# Computed ionisation energy, electron affinity and minimum direct gap of films with (001) faces

This table records the calculated ionisation energy, electron affinity and minimum direct gap for 10 films with (001) faces. All calculations were done with WC in Quantum ESPRESSO. Before these calculations, the structures were relaxed with r2SCAN.

| crystal | crystal structure | film | ionisation energy (eV) | electron affinity (eV) | minimum direct gap (eV) |
|---|---|---|---|---|---|
| Ta2O5(001) | C2/c | 8.0 Å | 8.34 | 5.3 | 3.1 |
| ZnWO4(001) | P2/c | 12.3 Å | 7.72 | 5.0 | 3.0 |
| CaMoO4(001) | I4_1/a | 11.3 Å | 7.37 | 4.0 | 3.3 |
| BiPO4(001) | Cmcm | 10.8 Å | 7.21 | 3.4 | 3.8 |
| MoPbO4(001) | I4_1/a | 12.0 Å | 7.05 | 4.4 | 2.7 |
| HfMoN2O2(001) | C2/m | 13.0 Å | 7.03 | 5.8 | 1.3 |
| SrZrO3(001) | Pnma | 8.6 Å | 5.77 | 2.3 | 3.5 |
| MgO(001) | rock salt | 4.2 Å | 5.27 | 1.8 | 3.5 |
| NaH(001) | rock salt | 12.0 Å | 4.13 | 0.8 | 4.0 |
| Li4PH(001) | I4_1/a | 15.1 Å | 3.38 | 2.1 | 1.5 |

On the whole, the ionisation energy was higher where the electron affinity was larger, although the tendency was not strict. HfMoN2O2(001) did not follow this tendency. Its electron affinity was larger than that of CaMoO4(001) (5.8 eV against 4.0 eV), yet its ionisation energy was lower, at 7.03 eV against 7.37 eV. The 3 crystals that contain molybdenum had a mean electron affinity of 4.7 eV, against 3.0 eV for the remaining crystals.